# Computed band gap, density and volume per atom for crystals that contain sulfur

In this section I turn to 10 crystals that contain sulfur. Their band gap, density and volume per atom, as listed below, come from calculations with PBE+D3 that I carried out in VASP 6.6.1.

```
crystal              band gap (eV)  density (g/cm³)  volume per atom (Å³)
Hg4Te2SeS (Pmm2)               0.0              7.8                 31.24
CdS (wurtzite)                 1.2              4.8                 25.19
Sn2SeS3 (Cm)                   1.0              4.7                 24.21
Li2GePbS4 (I-4)                1.2              3.7                 23.86
Na2S (antifluorite)            2.6              1.9                 22.41
Cd2SeS (P4/mmm)                0.0              6.4                 21.63
Cu2ZnSnS4 (I-4)                0.2              4.6                 19.81
LaHS (P4/nmm)                  0.0              5.4                 17.70
MgGeCS (Pmm2)                  0.5              3.5                 16.94
BiHS (P4/nmm)                  0.4              7.9                 16.86
```

No crystal in the table exceeds Hg4Te2SeS in volume per atom (31.24 Å³), and none falls below BiHS (16.86 Å³). Between band gap and volume per atom the table shows no evident connection. Averaged over the 3 crystals that contain selenium, the volume per atom is 25.69 Å³. For the remaining crystals the mean is 20.40 Å³.